### On the mean nearest-neighbour distance, density and formation energy of crystals of space group P-6m2 that contain phosphorus

In this table you will find 9 crystals of space group P-6m2 that contain phosphorus. I computed their mean nearest-neighbour distance, density and formation energy with PET-OMAD-S, running UPET.

| crystal | mean nearest-neighbour distance (Å) | density (g/cm³) | formation energy (eV/atom) |
|---|---|---|---|
| In2SbP3 | 2.76 | 5.82 | 0.11 |
| Hg3AsP | 2.59 | 9.27 | 0.23 |
| Ta2NbP3 | 2.52 | 9.80 | -1.04 |
| Zn3TlAs2P | 2.49 | 6.55 | -0.02 |
| Al4SbPS3 | 2.45 | 3.23 | -0.38 |
| YZn3As2P | 2.39 | 4.37 | -0.33 |
| Ti2P4Se | 2.37 | 3.22 | -0.11 |
| Ti2P4S | 2.35 | 2.86 | -0.16 |
| La2Be3P4 | 2.29 | 3.64 | -0.63 |

The density ranges from 2.86 g/cm³ for Ti2P4S up to 9.80 g/cm³ for Ta2NbP3. As a rough rule, the larger the mean nearest-neighbour distance, the higher the density, with some exceptions.

I would point to In2SbP3 and Ta2NbP3 as a case that goes against this. Although In2SbP3 has the larger mean nearest-neighbour distance (2.76 Å, compared with 2.52 Å), its density (5.82 g/cm³) is lower than that of Ta2NbP3 (9.80 g/cm³). Likewise, Ti2P4Se has a larger mean nearest-neighbour distance than La2Be3P4, at 2.37 Å compared with 2.29 Å, while its density, 3.22 g/cm³, is lower than that of La2Be3P4, which is 3.64 g/cm³.